### Computed density of states near the Fermi level and maximum atomic spin moment for films that contain iron

The table that follows reports the density of states near the Fermi level and maximum atomic spin moment of 8 films that contain iron, each calculated with r2SCAN+rVV10 in the unnamed code. All structures had previously been relaxed with r2SCAN, a different method from the one used for the properties.

```
crystal          crystal structure    film  DOS within 0.2 eV of the Fermi level (states/eV per atom)  max. spin moment of an atom (μB)
Ba2FeBiO6(110)               Fm-3m  11.7 Å                                                        0.0                             2.871
Fe2Co3Ge(10-10)              P-3m1  10.3 Å                                                        0.3                             3.270
Fe6Co5Ni(010)                 Cmmm  17.8 Å                                                        0.6                             3.165
GaFe3(311)              Cu3Au type   6.5 Å                                                        0.7                             3.011
Fe3Pt(311)              Cu3Au type   5.5 Å                                                        0.7                             3.308
FeSn(10-11)                 P6/mmm   5.2 Å                                                        0.7                             2.811
FeCo8Ni3(10-10)              P-31m  11.1 Å                                                        0.8                             2.891
FeCo4Ni4(001)               I4/mmm   6.9 Å                                                        1.0                             3.277
```

- Across these crystals, knowing the maximum atomic spin moment says little about the density of states near the Fermi level.
- Fe2Co3Ge(10-10) and FeCo4Ni4(001) have nearly the same maximum atomic spin moment (3.270 μB and 3.277 μB), but their density of states near the Fermi level differs clearly, at 0.3 states/eV per atom and 1.0 states/eV per atom.
- The largest maximum atomic spin moment in the table belongs to Fe3Pt(311) (3.308 μB), and the smallest belongs to FeSn(10-11) (2.811 μB).